The table below lists the minimum direct gap and volume per atom of 8 crystals that contain arsenic, calculated with PBE+D3(BJ) in GPAW.

| crystal | minimum direct gap (eV) | volume per atom (Å³) |
|---|---|---|
| AsI3 (P-31m) | 2.0 | 36.730 |
| Sb2As2Te3S3 (C2/m) | 0.2 | 25.356 |
| As2Te2S (C2/m) | 0.2 | 24.653 |
| AgBiAsCl (R3m) | 1.0 | 24.371 |
| AlGa4InAs6 (Cm) | 0.5 | 23.900 |
| Al2GaAs3 (I-4m2) | 1.3 | 22.937 |
| TaGaAs2Br2 (Pm) | 0.8 | 22.928 |
| ScVAs2Br2 (Pm) | 0.6 | 22.796 |

Of all crystals in the table, AsI3 has the largest volume per atom (36.730 Å³), and ScVAs2Br2 has the smallest volume per atom (22.796 Å³). The volume per atom and the minimum direct gap vary here without any evident relation to each other. A close volume per atom does not mean a close minimum direct gap. For As2Te2S, the volume per atom is 24.653 Å³ and the minimum direct gap 0.2 eV, for AgBiAsCl the volume per atom is 24.371 Å³ and the minimum direct gap 1.0 eV.